**Table of films with (100) faces that contain phosphorus with band gap, ionisation energy and mean nearest-neighbour distance**

Below are 12 films with (100) faces that contain phosphorus. The columns give their band gap, ionisation energy and mean nearest-neighbour distance. These values come from PBEsol calculations in VASP.

| crystal | crystal structure | film | band gap (eV) | ionisation energy (eV) | mean nearest-neighbour distance (Å) |
|---|---|---|---|---|---|
| AlGa4As4P(100) | I-4m2 | 6.0 Å | 0.147 | 5.13 | 2.4162 |
| Ga5As2P3(100) | C2 | 4.4 Å | 0.179 | 4.77 | 2.5229 |
| Ga2In3P5(100) | I-4m2 | 6.0 Å | 0.303 | 5.15 | 2.4436 |
| Al2BAsP2(100) | Imm2 | 7.3 Å | 0.880 | 5.59 | 2.1025 |
| In5As4P(100) | I-4m2 | 8.6 Å | 0.892 | 4.96 | 2.5942 |
| AlGa2P3(100) | C2 | 17.3 Å | 1.018 | 5.42 | 2.3454 |
| Al2GaP3(100) | I-4m2 | 7.7 Å | 1.231 | 5.63 | 2.3335 |
| Ga2PN(100) | Pmn2_1 | 5.2 Å | 1.508 | 5.63 | 1.9967 |
| In5P3N2(100) | Imm2 | 3.9 Å | 1.538 | 5.47 | 2.2386 |
| AlGa4P5(100) | I-4m2 | 3.9 Å | 1.848 | 5.68 | 2.2850 |
| Al5As3P2(100) | I-4m2 | 4.0 Å | 1.902 | 5.70 | 2.3456 |
| GaPO4(100) | I-4 | 7.4 Å | 3.183 | 8.58 | 1.5901 |

The ionisation energy ranges from 4.77 eV to 8.58 eV. The low end is Ga5As2P3(100). The high end is GaPO4(100). The ionisation energy mostly grows with the band gap. A few crystals may break this pattern. In5As4P(100) and Ga2In3P5(100) go against this tendency. In5As4P(100) has the larger band gap, 0.892 eV against 0.303 eV. Yet its ionisation energy is lower, 4.96 eV against 5.15 eV. AlGa2P3(100) and Al2BAsP2(100) likewise go against the tendency. The band gap of AlGa2P3(100) (1.018 eV) is larger than that of Al2BAsP2(100) (0.880 eV). Even so, the ionisation energy of AlGa2P3(100) (5.42 eV) is lower than that of Al2BAsP2(100) (5.59 eV).